Point defects in crystals that contain potassium and their calculated maximum gap near the Fermi level and maximum atomic spin moment

Calculated values of the maximum gap near the Fermi level and maximum atomic spin moment for 18 point defects in crystals that contain potassium are summarized below. The calculations used r2SCAN as implemented in VASP 6.6.1. All structures used here were relaxed beforehand with PBE.

| crystal | crystal structure | defect | max. gap near the Fermi level (eV) | max. spin moment of an atom (μB) |
|---|---|---|---|---|
| KMgF3 | cubic perovskite | Bi-doped, cell of 35 atoms | 4.98 | 0.528 |
| CsK3Cl4 | Pm-3m | Cl vacancy (next to 6 K), cell of 31 atoms | 4.02 | 0.009 |
| KLi2AgF4 | I-4 | Hg-doped, cell of 32 atoms | 2.73 | 0.314 |
| CsK3Br4 | Im-3m | 25% Se | 2.73 | 0.509 |
| KLiTe | P4/nmm | As-doped, −1% biaxial strain in the (001) plane, cell of 24 atoms | 2.55 | 0.296 |
| KTaO3 | P4/mmm | Ta vacancy, −1% biaxial strain in the (001) plane, cell of 29 atoms | 2.52 | 0.696 |
| KInS2 | R-3m | F interstitial, cell of 29 atoms | 2.39 | 0.070 |
| KNa2AuO2 | Pnnm | K vacancy, cell of 23 atoms | 2.31 | 0.134 |
| K2TaNbO6 | P4/mmm | K vacancy, cell of 29 atoms | 2.11 | 0.074 |
| K3NaCr2O8 | P-3m1 | Cr vacancy, cell of 27 atoms | 2.09 | 1.422 |
| KNbO3 | R3m | Nb vacancy, cell of 34 atoms | 1.88 | 0.750 |
| KAlMo2O8 | P-3m1 | Mo interstitial, cell of 37 atoms | 1.84 | 2.083 |
| KAlTeSe | Fmmm | Pb-doped, cell of 32 atoms | 1.73 | 0.139 |
| K2BiSbO6 | R3 | Sn-doped, cell of 40 atoms | 1.72 | 0.122 |
| KAgGeF6 | F-43m | Sb-doped, cell of 36 atoms | 1.69 | 0.257 |
| K2NiF4 | I4/mmm | Ni vacancy, cell of 27 atoms | 1.65 | 1.719 |
| K2S | antifluorite | As-doped, cell of 24 atoms | 1.61 | 0.349 |
| K2PtBr4 | P4/mmm | Pt-on-Br antisite, +2.4% biaxial strain in the (001) plane, cell of 28 atoms | 0.71 | 0.660 |

Among these crystals, Bi-doped KMgF3 has the largest maximum gap near the Fermi level, 4.98 eV, and the Pt-on-Br antisite in K2PtBr4 the smallest, 0.71 eV. The data give no clear sign that the maximum gap near the Fermi level depends on the maximum atomic spin moment.